Runs with PBEsol in GPAW give the density and lattice parameter a of 14 crystals with the rock-salt structure shown below.

```
crystal  density (g/cm³)  a (Å)
TaB                 13.4  4.566
HfAs                10.9  5.365
AuS                 10.8  5.199
AgBi                10.6  5.835
HfP                  9.9  5.192
SnPb                 9.1  6.206
AgI                  7.2  5.998
GaSb                 6.9  5.697
LaTe                 6.8  6.385
YSe                  6.1  5.684
CoSi                 5.8  4.623
YZn                  5.2  5.821
TiC                  5.0  4.298
RbH                  2.8  5.919
```

The density and the lattice parameter a show no clear relation here. Of all entries, TaB has the highest density, 13.4 g/cm³, and RbH the lowest, 2.8 g/cm³.